### Crystals that contain scandium: volume per atom, density and formation energy from calculation

This table reports the volume per atom, density and formation energy of 9 crystals that contain scandium, calculated with PET-OMat-S using UPET 0.3.1. The mean atomic mass is not a calculated result but follows directly from the chemical formula.

\begin{tabular}{lrrrr}
\hline
crystal & volume per atom (Å³) & density (g/cm³) & mean atomic mass (u) & formation energy (eV/atom) \\
\hline
ScAlCdAu (F-43m) & 19.1 & 8.29 & 95 & -0.3911 \\
ScCu3 (I4/mmm) & 14.3 & 6.86 & 59 & -0.1671 \\
ScNbGe2 (Pmn2\_1) & 18.0 & 6.54 & 71 & -0.5616 \\
YScGa6N8 (C2/m) & 10.8 & 6.35 & 42 & -0.4250 \\
Sc2Co2SiSn (Fmm2) & 16.4 & 6.00 & 59 & -0.2933 \\
Y3Sc2InN6 (P2/m) & 13.5 & 5.71 & 46 & -1.4501 \\
YSc5N6 (C2/m) & 12.1 & 4.55 & 33 & -1.9077 \\
ScAlBr4Cl2 (P-1) & 26.7 & 3.60 & 58 & -1.5929 \\
Na2Li2ScNbN4 (Pm) & 12.2 & 3.46 & 25 & -0.7834 \\
\hline
\end{tabular}

Across the table, the volume per atom ranges from 10.8 Å³ for YScGa6N8 to 26.7 Å³ for ScAlBr4Cl2. Crystals with a larger volume per atom tend to have a higher mean atomic mass as well.

One deviation concerns ScAlBr4Cl2 and ScNbGe2, where the volume per atom is larger for ScAlBr4Cl2 (26.7 Å³, compared with 18.0 Å³ for ScNbGe2) but the mean atomic mass of ScAlBr4Cl2 (58 u) is lower than that of ScNbGe2 (71 u). A mean volume per atom of 12.2 Å³ is found for the 4 entries that contain nitrogen, while the remaining entries give 18.9 Å³.